Below are change in volume per atom, distance to the site's neighbours and density of states near the Fermi level of 8 point defects in crystals that contain tantalum. None of the values is measured. They were computed in the unnamed plane-wave code with r2SCAN+D3(BJ)-ATM.

```
crystal	crystal structure	defect	change in volume (%)	mean distance to neighbours (Å)	DOS within 0.4 eV of the Fermi level (states/eV per atom)
TaSiC2	P3m1	Ga-doped, cell of 32 atoms	1.136	2.04	0.178
HfTa3C4	Pm-3m	O-doped, cell of 32 atoms	0.170	2.36	0.293
Ti3Ta3Al2C4	P3m1	16.7% Ag	0.867	2.43	0.327
Ta3Mo3N4	P4mm	25% O	0.343	2.22	0.305
TaVC2	P4/mmm	Ti-doped, cell of 32 atoms	-0.742	2.13	0.451
Ta4Ru3W	I4/mmm	Nb-doped, cell of 32 atoms	0.021	2.76	0.808
TaW2Mo2N5	P3m1	C-doped, cell of 40 atoms	0.057	2.17	0.435
Hf3TaNb2N6	P3m1	16.7% S	7.459	2.58	0.311
```

The change in volume per atom spans from -0.742 % for Ti-doped TaVC2 to 7.459 % for Hf3TaNb2N6 with 16.7% S. The density of states near the Fermi level and the change in volume per atom tend to move in opposite directions. Crystals with a higher density of states near the Fermi level mostly have a smaller change in volume per atom. Not every pair fits. For Ti3Ta3Al2C4 with 16.7% Ag, the density of states near the Fermi level is 0.327 states/eV per atom, higher than the 0.293 states/eV per atom of O-doped HfTa3C4. Its change in volume per atom of 0.867 % is larger than the 0.170 % of O-doped HfTa3C4. By density of states near the Fermi level, Ta3Mo3N4 with 25% O and Hf3TaNb2N6 with 16.7% S are almost equal, at 0.305 states/eV per atom and 0.311 states/eV per atom. By change in volume per atom, they are not, at 0.343 % and 7.459 %.